In the table that follows, 12 crystals of two elements are listed together with their volume per atom and density, as calculated with PBE+D4 in VASP 6.6.1. No calculation enters the mean atomic mass, which is fixed by the formula of each crystal.

| crystal | volume per atom (Å³) | mean atomic mass (u) | density (g/cm³) |
|---|---|---|---|
| GaN (wurtzite) | 11.39 | 41.9 | 6.1 |
| SnO2 (R-3m) | 12.79 | 50.2 | 6.5 |
| FePt (P4/mmm) | 13.62 | 125.5 | 15.3 |
| TiPt3 (Cu3Au type) | 14.98 | 158.3 | 17.5 |
| EuO (rock salt) | 15.71 | 84.0 | 8.9 |
| W3Bi (Cu3Au type) | 17.64 | 190.1 | 17.9 |
| TaS2 (P6_3/mmc) | 18.98 | 81.7 | 7.1 |
| BeTe (zinc blende) | 21.91 | 68.3 | 5.2 |
| HfS2 (CdI2 type) | 22.05 | 80.9 | 6.1 |
| SnCl (wurtzite) | 25.33 | 77.1 | 5.1 |
| NaI (rock salt) | 32.89 | 74.9 | 3.8 |
| RbBr (CsCl type) | 35.52 | 82.7 | 3.9 |

Of all entries, the density of W3Bi is the highest, with 17.9 g/cm³. The density of NaI is the lowest, with 3.8 g/cm³. A tendency is seen for the density to increase with the mean atomic mass: crystals with a higher mean atomic mass mostly show a higher density. The tendency does not hold for RbBr and SnO2. Here RbBr has the higher mean atomic mass (82.7 u, against 50.2 u for SnO2), but its density, 3.9 g/cm³, is lower than the 6.5 g/cm³ found for SnO2. Despite the heavier atoms of RbBr, its density is lower than that of SnO2. This follows wholly from the larger volume per atom of RbBr, which is 35.52 Å³, compared with 12.79 Å³ for SnO2.